### The mean nearest-neighbour distance and band gap of crystals of space group R-3m that contain boron from calculation

For 6 crystals of space group R-3m that contain boron, the mean nearest-neighbour distance and band gap listed in the table are results of calculations carried out with GPAW at the PBEsol level.

```
crystal  mean nearest-neighbour distance (Å)  band gap (eV)
B4C                                   1.6118           1.46
BP                                    1.8607           0.65
BAs                                   1.9065           0.15
WB2                                   1.9312           0.00
BSb                                   2.0005           0.00
Nb2VB6                                1.9562           0.00
```

Taken together, the entries show the mean nearest-neighbour distance falling as the band gap grows in most cases, so that a larger band gap mostly goes with a smaller mean nearest-neighbour distance. In the sequence BP 0.65 eV, BAs 0.15 eV, BSb 0.00 eV, which differs only in one element taken from successive rows of a group, the band gap decreases monotonically.